The numbers below are calculated, not measured. They give density, band gap and minimum optical phonon frequency for 12 crystals of space group Cmm2, from r2SCAN runs in the unnamed code.

```
crystal,density (g/cm³),band gap (eV),min. optical phonon at Γ (cm⁻¹)
ZrHfTi2O8,5.919,2.7,19.1
BeCd3Se2S2,4.967,1.8,49.9
Ta2MoO8,6.400,1.6,-331.9
BaZrAg2Te4,5.624,1.5,27.4
V2MoO8,3.745,1.3,-134.3
SrZrAg2S4,4.895,1.1,39.5
Mg3Zn2Hg3Se8,5.630,1.0,19.6
Zn2Hg3Pb3Se8,6.629,0.6,-30.8
Si5GeSn2,3.938,0.4,73.2
TaWMo2,14.259,0.0,102.2
TiTaW2,14.962,0.0,71.6
Si5Sn2C,3.967,0.0,86.2
```

The mean band gap is 1.9 eV for the 3 crystals that contain oxygen. For all others it is 0.7 eV. Crystals with a larger band gap mostly have a lower minimum optical phonon frequency. It's a tendency, not a rule. The trend breaks for BeCd3Se2S2 and Zn2Hg3Pb3Se8. Their band gaps are 1.8 eV and 0.6 eV, their minimum optical phonon frequencies 49.9 cm⁻¹ and -30.8 cm⁻¹. So BeCd3Se2S2 has the larger band gap but a higher minimum optical phonon frequency. About the phonon table: negative frequencies there are really imaginary frequencies. They show that this form of the structure is not stable. The calculations say nothing about whether each crystal can be made. Some of them exist only on paper.